Films that contain sulfur: ionisation energy and minimum direct gap from calculations

Let's start with the table. It holds the ionisation energy and minimum direct gap of 10 films that contain sulfur, all computed with LDA in CP2K. One thing to keep in mind is that the structures were relaxed with r2SCAN before these calculations were done.

| crystal | crystal structure | film | ionisation energy (eV) | minimum direct gap (eV) |
|---|---|---|---|---|
| In3BiS6(010) | P2_1/m | 5.8 Å | 5.615 | 0.586 |
| Ga4CdAs4S(11-20) | R3m | 6.0 Å | 5.278 | 0.690 |
| LaCuSO(100) | P4/nmm | 5.9 Å | 3.804 | 1.351 |
| CuInS2(110) | I-42d | 3.9 Å | 5.662 | 1.450 |
| AlCuS2(110) | I-42d | 7.4 Å | 5.624 | 1.966 |
| Cd5Te4S(11-20) | R3m | 4.5 Å | 5.695 | 2.047 |
| ZnS(110) | zinc blende | 9.5 Å | 6.048 | 2.243 |
| MgCdS2(11-20) | R3m | 6.1 Å | 6.125 | 2.246 |
| Mg3Se2S(11-20) | P3m1 | 4.1 Å | 6.285 | 2.743 |
| Zn5SeS4(100) | Imm2 | 3.8 Å | 6.100 | 2.788 |

The ionisation energy spans from 3.804 eV for LaCuSO(100) up to 6.285 eV for Mg3Se2S(11-20). As a rough pattern, crystals with a larger minimum direct gap also tend to have a higher ionisation energy, though not every pair follows it. One pair that breaks the pattern is LaCuSO(100) and In3BiS6(010). The minimum direct gap of LaCuSO(100) is 1.351 eV and that of In3BiS6(010) is 0.586 eV, yet the ionisation energy of LaCuSO(100), 3.804 eV, is lower than the 5.615 eV of In3BiS6(010). Group the crystals into those that contain copper, 3 of them, and the others. The mean ionisation energy is 5.030 eV for the first group and 5.878 eV for the second.